Calculations with MACE-MPA-0 in MACE 0.3.16 supplied the mean nearest-neighbour distance and density of the 9 crystals of space group Fm-3m shown in the table.

| crystal | mean nearest-neighbour distance (Å) | density (g/cm³) |
|---|---|---|
| TaZn2AlO6 | 2.042 | 6.4 |
| Ba2FeMoO6 | 2.200 | 6.3 |
| Ba2SrIrO6 | 2.217 | 6.6 |
| FeCu3 | 2.508 | 8.4 |
| Rb2TiCl6 | 2.647 | 2.6 |
| RuMo3 | 2.702 | 10.6 |
| VW3 | 2.719 | 16.2 |
| K3ScCl6 | 2.814 | 1.9 |
| Ca3In | 3.461 | 3.1 |

The mean nearest-neighbour distance is largest for Ca3In, with 3.461 Å, and smallest for TaZn2AlO6, with 2.042 Å. In these crystals, the density and the mean nearest-neighbour distance do not appear to be related in any clear way.